# Crystals of two elements compared by Fermi velocity and density of states near the Fermi level

Collected here are 12 crystals of two elements together with their Fermi velocity and density of states near the Fermi level, as calculated in FLEUR with PBEsol. The calculations use crystal structures that had already been relaxed with another method, r2SCAN. The mean atomic mass in the table is not a result of the calculations but follows directly from the formula.

```
crystal	mean Fermi velocity (×10⁵ m/s)	DOS within 0.2 eV of the Fermi level (states/eV per atom)	mean atomic mass (u)
Cu2W (P6/mmm)	2.70	0.9	104
Cr2Ga (I4/mmm)	2.72	0.9	58
AgPt3 (I4/mmm)	2.77	1.3	173
Zr3Ag (I4/mmm)	2.82	1.2	95
PtRh (P4/nmm)	3.42	1.7	149
LaAg2 (P6/mmm)	4.26	0.8	118
ZrSi (Cmmm)	4.34	0.5	60
Si3C (R-3m)	6.94	0.4	24
WMo2 (Fmmm)	7.22	0.6	125
InTe (rock salt)	9.62	0.5	121
InAu3 (Pmm2)	11.47	0.3	176
SiSn (I-4m2)	12.31	0.4	73
```

The density of states near the Fermi level ranges from 0.3 states/eV per atom for InAu3 up to 1.7 states/eV per atom for PtRh. On the whole, the Fermi velocity is lower where the density of states near the Fermi level is higher, although the rule is not strict. One exception is PtRh, which has a higher density of states near the Fermi level than Cu2W (1.7 states/eV per atom against 0.9 states/eV per atom) but a higher Fermi velocity (3.42 ×10⁵ m/s against 2.70 ×10⁵ m/s).